**Record of lattice parameter b and lattice parameter a for crystals of space group P2/m that contain carbon**

Runs in CP2K with PBE gave the lattice parameter b and lattice parameter a of the 11 crystals of space group P2/m that contain carbon listed in the table.

| crystal | b (Å) | a (Å) |
|---|---|---|
| CrMoC2S2 | 3.052 | 4.78 |
| ReMoC2S2 | 3.068 | 5.03 |
| Ti2NbMoC4 | 3.085 | 5.35 |
| TiTa2VC4 | 3.095 | 5.32 |
| HfTi2MoC4 | 3.115 | 5.39 |
| ZrTi2MoC4 | 3.128 | 5.41 |
| ReMoSe2C2 | 3.131 | 5.28 |
| TiTaNb2C4 | 3.137 | 5.43 |
| HfTaC2 | 3.206 | 5.55 |
| ReMoTe2C2 | 3.236 | 5.67 |
| Ge3C | 3.678 | 6.09 |

Ge3C came out with the largest lattice parameter a (6.09 Å), while CrMoC2S2 had the smallest lattice parameter a (4.78 Å). The table showed a tendency for the lattice parameter a to be larger in crystals whose lattice parameter b was larger. Against this tendency, the lattice parameter a of ReMoSe2C2 (5.28 Å) was smaller than that of Ti2NbMoC4 (5.35 Å), even though ReMoSe2C2 had the larger lattice parameter b (3.131 Å against 3.085 Å). For the 7 crystals that contain molybdenum, the mean lattice parameter a came to 5.27 Å. For the remaining crystals it came to 5.60 Å.